### Crystals that contain caesium: bulk modulus and Debye temperature

Calculated with PBEsol in VASP: bulk modulus and Debye temperature of 9 crystals that contain caesium.

```
crystal                    bulk modulus (GPa)  elastic Debye temperature (K)
CsZn4AsP2 (P4/mmm)                      41.20                         265.24
Cs2ZnS2O6 (R-3m)                        31.98                         272.64
Cs2InAgBrCl5 (I4mm)                     31.55                         181.43
Cs3NbO8 (I-42m)                         30.29                         201.66
CsKF2 (P4/mmm)                          28.38                         218.03
CsSnAs (P6_3mc)                         26.67                         177.69
Cs2Pb2O3 (R-3m)                         22.19                         164.56
CsSnI3 (cubic perovskite)               18.19                         125.58
CsAu3S2 (P-3m1)                         11.96                          92.81
```

The bulk modulus ranges from 11.96 GPa for CsAu3S2 to 41.20 GPa for CsZn4AsP2. Crystals with a higher bulk modulus mostly have a higher Debye temperature as well. The tendency does not always hold. For Cs2InAgBrCl5, the bulk modulus is higher than for CsKF2 (31.55 GPa against 28.38 GPa), and still its Debye temperature is lower (181.43 K against 218.03 K).